The ionisation energy and band gap in this table come from r2SCAN calculations in VASP 6.6.1 and cover 15 films that contain fluorine.

| crystal | crystal structure | film | ionisation energy (eV) | band gap (eV) |
|---|---|---|---|---|
| BaCdSbF(100) | P4/nmm | 6.8 Å | 3.284 | 0.6 |
| Cs2TlMoF6(110) | Fm-3m | 6.8 Å | 3.520 | 2.0 |
| Cs3HF2(001) | Immm | 6.4 Å | 3.663 | 3.3 |
| SrZnAsF(100) | P4/nmm | 4.1 Å | 4.237 | 1.3 |
| RbSrCO3F(11-20) | P-6m2 | 7.9 Å | 5.494 | 4.2 |
| PbClF(11-20) | P6_3/mmc | 6.4 Å | 6.457 | 3.8 |
| Cs3AlF6(110) | Fm-3m | 6.5 Å | 6.559 | 5.7 |
| Si3F(111) | – | 9 Å, H-capped, F at the surface | 6.768 | 1.1 |
| LiF(110) | rock salt | 7.2 Å | 7.550 | 7.0 |
| ZnF2(001) | rutile | 7.8 Å | 7.696 | 4.2 |
| K2NaAlF6(110) | Fm-3m | 8.6 Å | 7.901 | 6.3 |
| MgF2(001) | rutile | 7.5 Å | 8.164 | 6.9 |
| CaF2(010) | Pmc2_1 | 12.5 Å | 8.286 | 6.4 |
| KHF2(100) | I4/mcm | 13.7 Å | 8.669 | 7.8 |
| RbSbF6(11-20) | R-3 | 15.5 Å | 10.199 | 6.1 |

Sorting by ionisation energy puts the crystals roughly, but not exactly, in order of rising band gap. RbSbF6(11-20) does not fit the trend. Compared with LiF(110), its ionisation energy is higher (10.199 eV against 7.550 eV), while its band gap is smaller (6.1 eV against 7.0 eV).